# Films with (100) faces: surface energy and electron affinity from calculations

Let's start with the table. It holds the surface energy and electron affinity of 16 films with (100) faces, all computed with PBEsol in the unnamed code.

\begin{tabular}{lrrrr}
\hline
crystal & crystal structure & film & surface energy (J/m²) & electron affinity (eV) \\
\hline
Ag2SiSe3(100) & Cmc2\_1 & 6.0 Å & 0.17 & 3.94 \\
MgZnHgTe3(100) & Imm2 & 4.5 Å & 0.24 & 3.56 \\
ZnHgSe2(100) & Pna2\_1 & 7.2 Å & 0.24 & 4.46 \\
Cu2SiS3(100) & Cmc2\_1 & 5.4 Å & 0.32 & 3.83 \\
GeSn4Te5(100) & I4 & 4.9 Å & 0.35 & 4.05 \\
PbSbS2Br(100) & C2/m & 6.8 Å & 0.35 & 4.76 \\
Ag2HgSiTe4(100) & I-42m & 9.4 Å & 0.42 & 4.79 \\
Sr5TeSe4(100) & I4/m & 5.0 Å & 0.53 & 2.08 \\
GaInAg2Se4(100) & I-4 & 12.0 Å & 0.59 & 5.23 \\
TiWO4(100) & Imm2 & 6.0 Å & 0.63 & 3.96 \\
CdCu2SiTe4(100) & I-42m & 15.2 Å & 0.63 & 4.61 \\
Sr2ZnCu2S2O2(100) & I4/mmm & 7.9 Å & 0.81 & 3.36 \\
Cd2SiSnP4(100) & I-4 & 14.4 Å & 0.83 & 4.07 \\
Ba2CdAs2(100) & Cmc2\_1 & 6.8 Å & 0.84 & 2.80 \\
Li2MgZrO4(100) & I-4m2 & 8.4 Å & 0.93 & 1.52 \\
PbO2(100) & Pbcn & 5.1 Å & 1.08 & 6.92 \\
\hline
\end{tabular}

The electron affinity and the surface energy seem unrelated for these crystals, at least in any way the table makes clear. Averaged over the 4 crystals that contain oxygen, the surface energy is 0.86 J/m². Over the remaining crystals it is 0.46 J/m². The surface energy spans from 0.17 J/m² for Ag2SiSe3(100) up to 1.08 J/m² for PbO2(100).